The table lists the band gap on the k-point mesh, maximum atomic spin moment and lattice parameter c of 8 crystals of space group P4_322, calculated with PBE+U in VASP. Zero stands for any gap under 0.1 eV.

```json
[
  {"crystal": "HfZnCoO4", "gap on the k-point mesh (eV)": 2.49, "max. spin moment of an atom (μB)": 2.7, "c (Å)": 8.692},
  {"crystal": "ZnCrHgO4", "gap on the k-point mesh (eV)": 0.46, "max. spin moment of an atom (μB)": 2.2, "c (Å)": 8.873},
  {"crystal": "NaMnSbO4", "gap on the k-point mesh (eV)": 1.45, "max. spin moment of an atom (μB)": 4.6, "c (Å)": 8.740},
  {"crystal": "NbNiAgO4", "gap on the k-point mesh (eV)": 1.74, "max. spin moment of an atom (μB)": 1.8, "c (Å)": 8.976},
  {"crystal": "NaTaCoO4", "gap on the k-point mesh (eV)": 3.03, "max. spin moment of an atom (μB)": 2.7, "c (Å)": 8.603},
  {"crystal": "TaMnAgO4", "gap on the k-point mesh (eV)": 1.59, "max. spin moment of an atom (μB)": 4.6, "c (Å)": 9.155},
  {"crystal": "LiTaMnO4", "gap on the k-point mesh (eV)": 3.51, "max. spin moment of an atom (μB)": 4.6, "c (Å)": 8.637},
  {"crystal": "NbFeCuO4", "gap on the k-point mesh (eV)": 0.84, "max. spin moment of an atom (μB)": 3.7, "c (Å)": 9.213}
]
```

At 3.51 eV, the band gap on the k-point mesh of LiTaMnO4 is the largest in the table. That of ZnCrHgO4, 0.46 eV, is the smallest. On the whole, the lattice parameter c is smaller where the band gap on the k-point mesh is larger.

NbNiAgO4 and NaMnSbO4 go against this: NbNiAgO4 has the larger band gap on the k-point mesh (1.74 eV against 1.45 eV), yet its lattice parameter c is larger (8.976 Å against 8.740 Å). Averaged over the 3 crystals that contain tantalum, the band gap on the k-point mesh is 2.71 eV, against 1.40 eV for the rest.